**Crystals that contain phosphorus and their elastic constant C12 and isotopically pure lattice thermal conductivity at 300 K**

Below you'll find 10 crystals that contain phosphorus with their elastic constant C12 and isotopically pure lattice thermal conductivity at 300 K. These are calculated values. The method was PET-OMat-S+D3(BJ), run in UPET.

```
crystal    structure  C12 (GPa)  lattice thermal conductivity at 300 K, single isotopes (W/(m K))
ZnAgPS4          I-4         24                                                                 2
CsCdP         P4/nmm         13                                                                 2
KCdP          P4/nmm         17                                                                 3
Al2BAsP2       I-4m2         40                                                                27
Al2InAsP2      I-4m2         34                                                                28
Ga4In3P7         R3m         46                                                                29
Al2GaP2N       I-4m2         45                                                                30
AlGaIn2P4      P-4m2         33                                                                36
Al2AsP          P3m1         58                                                                48
Al3As2P         P3m1         50                                                                50
```

Averaged over the 6 crystals that contain aluminium, the isotopically pure lattice thermal conductivity at 300 K is 36 W/(m K). For the rest it is 9 W/(m K). Crystals with a higher elastic constant C12 mostly have a higher isotopically pure lattice thermal conductivity at 300 K as well. It is a tendency, not a strict rule. Al2BAsP2 and AlGaIn2P4 go against this. Al2BAsP2 has the higher elastic constant C12, 40 GPa against 33 GPa. Yet its isotopically pure lattice thermal conductivity at 300 K is lower, 27 W/(m K) against 36 W/(m K).

One limit applies to the whole list. The calculations do not show whether the crystals can be made, and some are only on paper.